This table brings together the longitudinal speed of sound and minimum optical phonon frequency of 15 crystals of three elements. The numbers come from calculations with PET-OMat-S in UPET 0.3.1. Unlike the other columns, the mean atomic mass is taken straight from the formula.

```
crystal            mean atomic mass (u)  longitudinal speed of sound (km/s)  min. optical phonon at Γ (cm⁻¹)
Li2GdIn (Heusler)                 71.49                               3.783                             99.9
LiNi3C (Pm-3m)                    39.01                               6.426                            135.3
TaNbMo2 (Cmmm)                   116.44                               5.073                             84.2
Nb2AgRu3 (R-3m)                   99.48                               5.577                            -85.2
VCrP2 (P-3m1)                     41.22                               8.061                            237.8
Ni2PdPt (I-4m2)                  104.72                               4.641                            140.3
CdCuO2 (P-4m2)                    51.99                               4.592                            135.1
TiTaRu2 (P2/m)                   107.74                               4.857                             53.8
NbVN2 (Pmm2)                      42.97                               9.304                            264.3
AlIn4P5 (Imm2)                    64.11                               5.061                             56.5
Ti4NbN5 (Immm)                    35.44                               8.908                            129.6
HfNbO4 (Cmmm)                     55.90                               6.546                            100.5
CsZr2P2 (I4/mmm)                  75.46                               3.316                             35.5
Hg5Te3Se2 (Imm2)                 154.37                               2.735                             21.8
Zr5CrN6 (Pmmm)                    49.35                               7.512                            105.1
```

On the whole, the longitudinal speed of sound and the mean atomic mass run against each other: where the longitudinal speed of sound is higher, the mean atomic mass tends to be lower. An exception to this trend shows up with TaNbMo2 and Li2GdIn. Although TaNbMo2 has the higher longitudinal speed of sound of the two (5.073 km/s against 3.783 km/s), its mean atomic mass is higher, at 116.44 u against 71.49 u. The same happens with Nb2AgRu3 and CdCuO2. Although Nb2AgRu3 has the higher longitudinal speed of sound of the two (5.577 km/s versus 4.592 km/s), its mean atomic mass is higher, with 99.48 u for Nb2AgRu3 against 51.99 u for CdCuO2. Take Ni2PdPt and CdCuO2. Their longitudinal speed of sound is almost the same, 4.641 km/s and 4.592 km/s, but the mean atomic mass comes out clearly different, 104.72 u and 51.99 u. The mean longitudinal speed of sound is 8.575 km/s among the 3 crystals that contain nitrogen and 5.056 km/s among the rest. If a phonon frequency in this table is negative, read it as imaginary. In that case the structure is not stable as it stands.